## Calculated lattice parameter a and band gap for crystals of space group Fm-3m that contain oxygen

In this section we look at 9 crystals of space group Fm-3m that contain oxygen, whose lattice parameter a and band gap were calculated with optB88-vdW in SIESTA and are given in the table below.

| crystal | a (Å) | band gap (eV) |
|---|---|---|
| BaSrTi2O6 | 7.951 | 1.78 |
| BaSrHf2O6 | 8.330 | 3.61 |
| NaLaTa2O6 | 8.041 | 0.00 |
| Sr2LaNbO6 | 8.647 | 3.00 |
| Ba2MgWO6 | 8.163 | 2.77 |
| Ba2TiMoO6 | 8.079 | 0.00 |
| Ca2TiMoO6 | 7.821 | 0.00 |
| TiMoPb2O6 | 7.988 | 0.00 |
| BaSrZr2O6 | 8.396 | 3.17 |

In most cases, a crystal with a larger lattice parameter a also has a larger band gap, though this should be read as a tendency rather than a strict rule. The tendency does not hold for Ba2TiMoO6 and BaSrTi2O6. With a larger lattice parameter a (8.079 Å against 7.951 Å), Ba2TiMoO6 still has a smaller band gap (0.00 eV against 1.78 eV). Among the crystals, 3 contain molybdenum. Their band gap averages 0.00 eV, and that of the others averages 2.39 eV. Consider BaSrTi2O6 1.78 eV, BaSrZr2O6 3.17 eV, BaSrHf2O6 3.61 eV. Here one element moves down its group of the periodic table, and the band gap grows steadily from one member to the next. Calculations of this type leave open whether all the crystals listed can be made, and some of them have so far existed only on paper.